## The surface energy and mean nearest-neighbour distance of films with (0001) faces, as calculated

Here are 8 films with (0001) faces with their surface energy and mean nearest-neighbour distance, calculated with MACE-MPA-0 using MACE.

| crystal | crystal structure | film | surface energy (J/m²) | mean nearest-neighbour distance (Å) |
|---|---|---|---|---|
| TiZnO3(0001) | R-3 | 13.8 Å | 0.638 | 1.910 |
| Sr3MnN3(0001) | P6_3/m | 10.4 Å | 0.534 | 2.119 |
| Sc2O3(0001) | P-3m1 | 11.1 Å | 0.519 | 2.127 |
| Mn3Ir(0001) | P6_3/mmc | 6.0 Å | 2.277 | 2.558 |
| In3Ni2(0001) | P-3m1 | 15.9 Å | 0.893 | 2.673 |
| Pd2Rh(0001) | CdI2 type | 13.5 Å | 1.320 | 2.759 |
| Nb3Te4(0001) | P6_3/m | 3.6 Å | 0.462 | 2.761 |
| Mg3Cd(0001) | P6_3/mmc | 10.2 Å | 0.557 | 3.131 |

For these crystals, the surface energy does not follow the mean nearest-neighbour distance in any obvious way. Looking at mean nearest-neighbour distance, Mg3Cd(0001) comes out highest at 3.131 Å and TiZnO3(0001) lowest at 1.910 Å. For Pd2Rh(0001) and Nb3Te4(0001), a similar mean nearest-neighbour distance (2.759 Å, 2.761 Å) goes with a clearly different surface energy (1.320 J/m², 0.462 J/m²).